The following table gives the calculated mean nearest-neighbour distance and formation energy of 7 crystals of three elements. The calculations were carried out with SevenNet-l3i5 in SevenNet 0.13.0. The mean atomic mass given in the table is not a result of the calculations but follows directly from the formula.

| crystal | structure | mean atomic mass (u) | mean nearest-neighbour distance (Å) | formation energy (eV/atom) |
|---|---|---|---|---|
| NbWGe4 | C2/m | 94.5 | 2.71 | −0.0732 |
| Hf3TiS8 | P-4m2 | 70.0 | 2.53 | −1.2249 |
| Ga5As4P | R3m | 67.9 | 2.45 | −0.3593 |
| AlCu2Ag | P2/m | 65.5 | 2.67 | −0.0544 |
| Ga4AsP3 | P-43m | 55.8 | 2.40 | −0.4014 |
| ZrHfO4 | P2_12_12_1 | 55.6 | 2.12 | −3.4414 |
| KNa2S3 | Amm2 | 30.2 | 2.55 | −0.8746 |

The mean nearest-neighbour distance tends to be larger where the formation energy is higher. An exception is provided by Ga5As4P and KNa2S3. The formation energy is higher for Ga5As4P, at −0.3593 eV/atom compared with −0.8746 eV/atom, yet the mean nearest-neighbour distance of Ga5As4P is smaller, at 2.45 Å compared with 2.55 Å.

Ga4AsP3 and Hf3TiS8 constitute a further case in which the tendency is not obeyed. Despite the higher formation energy of Ga4AsP3 (−0.4014 eV/atom, as against −1.2249 eV/atom), the mean nearest-neighbour distance calculated for Ga4AsP3, 2.40 Å, is smaller than the 2.53 Å of Hf3TiS8. The mean nearest-neighbour distance ranges from 2.12 Å for ZrHfO4 to 2.71 Å for NbWGe4.